Below: Fermi velocity and density of states near the Fermi level for 9 crystals of two elements, as calculated with revPBE in Quantum ESPRESSO. Structures used here came from an earlier relaxation with PBEsol.

```
crystal           mean Fermi velocity (×10⁵ m/s)  DOS within 0.2 eV of the Fermi level (states/eV per atom)
AuSn (NiAs type)                          11.538                                                      0.327
InSn (C2/m)                               13.248                                                      0.470
InSn (CsCl type)                          13.408                                                      0.510
VC (rock salt)                             4.763                                                      0.548
InSn3 (Fm-3m)                             10.675                                                      0.586
CuPt3 (Cmmm)                               5.075                                                      0.820
Sc2V (P-6m2)                               2.715                                                      1.027
AuPt3 (Cmmm)                               3.971                                                      1.147
PdPt3 (Cmmm)                               3.287                                                      1.801
```

- Crystals with a higher density of states near the Fermi level mostly had a lower Fermi velocity.
- Against this tendency, the Fermi velocity of InSn (CsCl type) (13.408 ×10⁵ m/s) was higher than that of AuSn (11.538 ×10⁵ m/s), even though InSn (CsCl type) had the higher density of states near the Fermi level (0.510 states/eV per atom against 0.327 states/eV per atom).
- Averaged over the 3 crystals that contain platinum, the density of states near the Fermi level was 1.256 states/eV per atom, against 0.578 states/eV per atom for the rest.
- PdPt3 came out with the highest density of states near the Fermi level (1.801 states/eV per atom), while AuSn had the lowest density of states near the Fermi level (0.327 states/eV per atom).